### Refractive index, maximum zone-centre phonon frequency without LO shift and minimum optical phonon frequency across crystals of space group C2/m

For this table we took 12 crystals of space group C2/m and ran r2SCAN calculations in the unnamed plane-wave code to get their refractive index, maximum zone-centre phonon frequency without LO shift and minimum optical phonon frequency. Unlike the other columns, the mean atomic mass needed no calculation, since the formula fixed it.

| crystal | long-wavelength refractive index | max. phonon at Γ, no LO shift (cm⁻¹) | mean atomic mass (u) | min. optical phonon at Γ (cm⁻¹) |
|---|---|---|---|---|
| Al2O3 | 1.724 | 843.3 | 20.39 | 200 |
| Mg5Zn2O7 | 1.853 | 591.1 | 26.02 | 164 |
| Y2C3N6 | 2.051 | 2105.0 | 27.08 | 110 |
| Sc4AlGaN6 | 2.867 | 678.8 | 30.05 | 42 |
| Al2Ga2GeO8 | 1.816 | 887.9 | 30.31 | 158 |
| Ga2O3 | 1.942 | 761.5 | 37.49 | 111 |
| NbGaO4 | 2.053 | 919.2 | 37.77 | 111 |
| BaC2 | 1.836 | 1898.7 | 53.78 | 42 |
| In2O3 | 2.119 | 646.2 | 55.53 | 46 |
| Ba2LaNbO6 | 2.119 | 763.3 | 60.25 | 64 |
| NaLi2Bi3S6 | 2.874 | 262.6 | 71.35 | 15 |
| Y2ScAu3O6 | 2.359 | 664.3 | 75.81 | -40 |

There was a rough trend the other way round: a higher refractive index tended to come with a lower minimum optical phonon frequency. NbGaO4 and BaC2 were among the cases that broke the trend. With 2.053, NbGaO4 had a refractive index that was higher than the 1.836 of BaC2, and still its minimum optical phonon frequency of 111 cm⁻¹ was higher than the 42 cm⁻¹ of BaC2. A negative entry in the phonon table was our way of marking an imaginary frequency. We took any such entry to mean the structure was not stable in this form.